# Crystals of space group P3m1 that contain sulfur and their volume per atom and elastic constant C12

The following table gives the volume per atom and elastic constant C12 of 7 crystals of space group P3m1 that contain sulfur, as calculated with SevenNet-0 in SevenNet 0.13.0.

| crystal | volume per atom (Å³) | C12 (GPa) |
|---|---|---|
| Mg3HgS4 | 24.1 | 42 |
| CdSiCS | 16.0 | 78 |
| CdHgS2 | 26.7 | 45 |
| Cd2SeS | 28.1 | 40 |
| Hg2SeS | 28.9 | 39 |
| Zn2SeS | 21.9 | 49 |
| MgCu2SeS2 | 20.5 | 53 |

A tendency was apparent for the volume per atom to be smaller in crystals whose elastic constant C12 was higher. This did not hold for CdHgS2 and Mg3HgS4. The elastic constant C12 of CdHgS2, 45 GPa, exceeded that of Mg3HgS4, 42 GPa, but the volume per atom of CdHgS2 was larger, at 26.7 Å³ against 24.1 Å³. A mean elastic constant C12 of 42 GPa was found for the 3 crystals that contain mercury, and one of 55 GPa for the rest.